# Crystals that contain scandium and their density of states near the Fermi level, Poisson's ratio, elastic constant C44 and band gap

The table lists the density of states near the Fermi level, Poisson's ratio, elastic constant C44 and band gap of 9 crystals that contain scandium. All values were calculated with PBE in the unnamed code.

| crystal | structure | DOS within 0.2 eV of the Fermi level (states/eV per atom) | Poisson's ratio | C44 (GPa) | band gap (eV) |
|---|---|---|---|---|---|
| Sc3BN4 | I4/mmm | 0.0 | 0.2275 | 115.1 | 0.00 |
| Sc2CN | R-3m | 0.5 | 0.2730 | 114.8 | 0.00 |
| ScNbInC | P6_3mc | 0.3 | 0.2090 | 75.6 | 0.00 |
| Sc3InB | Pm-3m | 1.0 | 0.2143 | 50.7 | 0.00 |
| ScCu | CsCl type | 0.7 | 0.3032 | 48.6 | 0.00 |
| ScAg | CsCl type | 0.9 | 0.3446 | 43.2 | 0.00 |
| Sc3Tl | Cu3Au type | 2.0 | 0.3003 | 32.2 | 0.00 |
| NaSc2AgTe4 | P4/mmm | 0.3 | 0.3007 | 17.1 | 0.00 |
| Sc2Ni3Ru3C2 | P-4m2 | 0.6 | 0.3947 | 15.8 | 0.00 |

The Poisson's ratio and the elastic constant C44 tend to move in opposite directions. A higher Poisson's ratio mostly goes with a lower elastic constant C44. The tendency does not hold for Sc3BN4 and ScNbInC. The Poisson's ratio of Sc3BN4 is higher (0.2275, against 0.2090 for ScNbInC). Its elastic constant C44 is higher (115.1 GPa, against 75.6 GPa). The trend likewise fails for Sc2CN and Sc3InB. With 0.2730, Sc2CN has a higher Poisson's ratio than Sc3InB at 0.2143. But Sc2CN has a higher elastic constant C44: 114.8 GPa against 50.7 GPa.